Computed lattice parameter a and density of states near the Fermi level of crystals of space group Fmmm that contain tungsten

We compute the lattice parameter a and density of states near the Fermi level of 8 crystals of space group Fmmm that contain tungsten with PBEsol, using Quantum ESPRESSO 7.5, and collect the results in the table. The column for mean atomic mass follows directly from each formula and involves no calculation of the crystal.

| crystal | mean atomic mass (u) | a (Å) | DOS within 0.2 eV of the Fermi level (states/eV per atom) |
|---|---|---|---|
| Nb6W | 106 | 3.25 | 1.191 |
| HfCoW | 140 | 4.91 | 0.791 |
| Nb2W3 | 147 | 3.19 | 0.499 |
| Ta2WMo2 | 148 | 3.17 | 0.539 |
| NbW2 | 154 | 3.18 | 0.443 |
| AgW2 | 159 | 3.16 | 0.699 |
| NbW4 | 166 | 3.17 | 0.413 |
| Re2W | 185 | 3.11 | 0.896 |

At 4.91 Å, the lattice parameter a of HfCoW exceeds that of every other crystal here, and at 3.11 Å, the lattice parameter a of Re2W falls below all the rest. Where the lattice parameter a is larger, the mean atomic mass is usually lower. An exception is HfCoW, whose lattice parameter a of 4.91 Å is larger than that of Nb6W (3.25 Å), while its mean atomic mass, 140 u, is higher than that of Nb6W, 106 u. Compare Ta2WMo2 and Re2W: the lattice parameter a is almost equal (3.17 Å, 3.11 Å), whereas the mean atomic mass differs clearly (148 u, 185 u).